Electron affinity, ionisation energy and band gap of films that contain oxygen

This table covers 16 films that contain oxygen. For each, it gives the electron affinity, ionisation energy and band gap, calculated with vdW-DF-C09 in SIESTA 5.4.2. Before these calculations, all structures had been relaxed with PBE.

| crystal | crystal structure | film | electron affinity (eV) | ionisation energy (eV) | band gap (eV) |
|---|---|---|---|---|---|
| TiWO5(100) | Pmn2_1 | 9.5 Å | 5.336 | 6.4 | 1.1 |
| SiGeO4(001) | P2/c | 7.0 Å | 4.620 | 7.2 | 2.6 |
| TaNO(001) | P2_1/c | 5.2 Å | 4.586 | 6.3 | 1.7 |
| Cu2O(111) | Pn-3m | 7.5 Å | 4.374 | 5.0 | 0.6 |
| BaFe2P2O8(100) | P-1 | 8.1 Å | 4.254 | 4.6 | 0.3 |
| CrAuO2(11-20) | R-3m | 6.1 Å | 4.220 | 4.4 | 0.2 |
| ScInO3(100) | C2/m | 5.8 Å | 4.215 | 6.0 | 1.8 |
| MgZnCdO3(11-20) | P3m1 | 6.7 Å | 4.129 | 5.5 | 1.4 |
| ZrTiO4(001) | P2/c | 7.7 Å | 3.610 | 6.0 | 2.4 |
| CdSn2O3(100) | C2/m | 4.6 Å | 3.373 | 4.3 | 1.0 |
| Sr2ZrTiO6(100) | I4/m | 11.4 Å | 3.013 | 5.9 | 2.9 |
| LaTaO4(010) | Cmc2_1 | 22.5 Å | 2.866 | 6.0 | 3.2 |
| ZrHfO4(100) | I-4m2 | 4.0 Å | 2.854 | 7.2 | 4.4 |
| HfO2(001) | rutile | 4.9 Å | 1.969 | 4.6 | 2.7 |
| BaSrHf2O6(100) | I-42m | 11.7 Å | 1.950 | 5.6 | 3.7 |
| NaLuO2(001) | I4_1/amd | 10.1 Å | 1.104 | 4.2 | 3.1 |

The band gap largely runs against the electron affinity. Crystals with a larger electron affinity mostly show a smaller band gap. An exception is SiGeO4(001). Its electron affinity of 4.620 eV is larger than the 3.373 eV of CdSn2O3(100). Its band gap of 2.6 eV is larger than the 1.0 eV of CdSn2O3(100). ZrHfO4(100) has the largest band gap, 4.4 eV. CrAuO2(11-20) has the smallest band gap, 0.2 eV.